This entry records the band gaps of 7 crystals that contain indium. The values came from B3LYP calculations run in the unnamed code. The crystal structures had been relaxed with PBE+D3(BJ) before these calculations. Mean atomic masses were taken from the formulas, not from the calculations.

| crystal | band gap (eV) | mean atomic mass (u) |
|---|---|---|
| InCuCl4 (P2/m) | 2.348 | 53 |
| InAuF4 (Cmmm) | 1.759 | 65 |
| Al3GaIn4Se6S2 (P3m1) | 2.077 | 72 |
| AlGaIn2Se3S (P3m1) | 1.947 | 74 |
| AlGa3In4Se6S2 (P3m1) | 1.579 | 77 |
| Ga2In2Se3S (P3m1) | 1.468 | 80 |
| Al2GaIn9Te3Se9 (P31m) | 1.550 | 94 |

InCuCl4 came out with the largest band gap (2.348 eV), while Ga2In2Se3S had the smallest band gap (1.468 eV). The table showed a tendency for the band gap to be smaller in crystals whose mean atomic mass was higher. Against this tendency, the band gap of Al3GaIn4Se6S2 (2.077 eV) was larger than that of InAuF4 (1.759 eV), even though Al3GaIn4Se6S2 had the higher mean atomic mass (72 u against 65 u). These calculations did not show whether all of these crystals can be made. Some of them exist only on paper.